Table 1 lists the extinction coefficient at 193 nm, median optical transition energy and reflectance at 589 nm of 15 crystals that contain tin, calculated at the r2SCAN (shifted to the HSE06 gap) level with VASP. The column of mean atomic masses follows from the composition alone and required no calculation.

\begin{tabular}{lrrrrr}
\hline
crystal & structure & mean atomic mass (u) & extinction coefficient at 193 nm & median optical transition energy (eV) & reflectance at 589 nm (\%) \\
\hline
TiSnF6 & Fm-3m & 35.1 & 1.0 & 7.490 & 5.7 \\
Si3Sn3N8 & Pm & 39.5 & 0.7 & 9.459 & 13.5 \\
SrCaSn2O6 & P4/mmm & 46.1 & 0.2 & 10.474 & 9.4 \\
TiSnCl6 & Fm-3m & 47.4 & 0.9 & 4.585 & 15.0 \\
ScTaSn2O6 & Fm-3m & 55.9 & 2.2 & 6.243 & 21.1 \\
BaSnO3 & cubic perovskite & 60.8 & 0.2 & 10.451 & 11.5 \\
TaInSn2O6 & Fm-3m & 62.9 & 2.5 & 6.238 & 20.2 \\
LaTaSn2O6 & Fm-3m & 65.3 & 1.7 & 5.610 & 21.9 \\
ZrSnPb2O6 & P4/mmm & 72.0 & 1.3 & 7.199 & 17.0 \\
CdSnP2 & P-4m2 & 73.3 & 2.6 & 4.522 & 30.9 \\
ZnBeSn2As4 & I-42m & 76.4 & 2.7 & 4.217 & 37.1 \\
TiSnBr6 & Fm-3m & 80.8 & 0.7 & 3.682 & 21.6 \\
HfSnPb2O6 & P4/mmm & 80.8 & 1.3 & 7.424 & 16.6 \\
Mg2Ag4GeSnSe8 & C2 & 81.4 & 1.3 & 5.553 & 24.3 \\
MgAg2SnSe4 & I-4 & 84.3 & 1.4 & 5.450 & 24.0 \\
\hline
\end{tabular}

With few exceptions, the reflectance at 589 nm is lower where the median optical transition energy is higher. Exceptions do occur. ScTaSn2O6 has a higher median optical transition energy than TiSnCl6 (6.243 eV against 4.585 eV), yet its reflectance at 589 nm is higher (21.1 % against 15.0 %). Similar median optical transition energies do not guarantee similar reflectances at 589 nm: TiSnCl6 and CdSnP2 have median optical transition energies of 4.585 eV and 4.522 eV but reflectances at 589 nm of 15.0 % and 30.9 %. Of the crystals in the table, 7 contain oxygen. Their mean median optical transition energy is 7.663 eV, whereas that of the others is 5.620 eV. Among the crystals listed, the highest median optical transition energy is found for SrCaSn2O6, at 10.474 eV, while TiSnBr6 has the lowest, at 3.682 eV.